Let's start with the table. It has 6 crystals of space group I4/mcm, and the extinction coefficient at 193 nm and mean nearest-neighbour distance for each come from calculations with PBEsol in VASP 6.6.1.

```
crystal  extinction coefficient at 193 nm  mean nearest-neighbour distance (Å)
AlInTe2                               2.4                                2.822
AgGaS2                                2.1                                2.383
GaInS2                                2.0                                2.444
SrMoO3                                0.8                                2.138
SrSnO3                                0.7                                2.162
CaMoO3                                0.4                                2.073
```

For extinction coefficient at 193 nm, the two ends are AlInTe2 at 2.4 and CaMoO3 at 0.4. There's a tendency here. Where the mean nearest-neighbour distance is larger, the extinction coefficient at 193 nm is usually higher as well. Against the trend, GaInS2 has a larger mean nearest-neighbour distance than AgGaS2, 2.444 Å against 2.383 Å, and an extinction coefficient at 193 nm that is lower, 2.0 against 2.1. The 3 crystals that contain oxygen have a mean extinction coefficient at 193 nm of 0.6, and the rest have one of 2.2.